### Effective electron mass, effective hole mass and lattice parameter a of crystals of space group P3m1 that contain sulfur

Below are effective electron mass, effective hole mass and lattice parameter a of 7 crystals of space group P3m1 that contain sulfur, calculated with rev-vdW-DF2 using CP2K.

```
crystal     electron mass (mₑ)  hole mass (mₑ)  a (Å)
SnSeS                    0.304           0.569   3.83
HfSn2Se3S3               0.463           0.279   3.77
Hf4Se7S                  0.457           0.270   3.73
ScCuS2                   0.739           0.488   3.73
Al4Se3S                  0.788           0.445   3.73
HfSeS                    0.531           0.300   3.68
HfTiS4                   0.943           0.228   3.52
```

Crystals with a larger effective electron mass mostly have a smaller lattice parameter a. The trend does not hold for Al4Se3S and HfSeS. Although the effective electron mass of Al4Se3S is larger (0.788 mₑ versus 0.531 mₑ), its lattice parameter a is larger (3.73 Å versus 3.68 Å).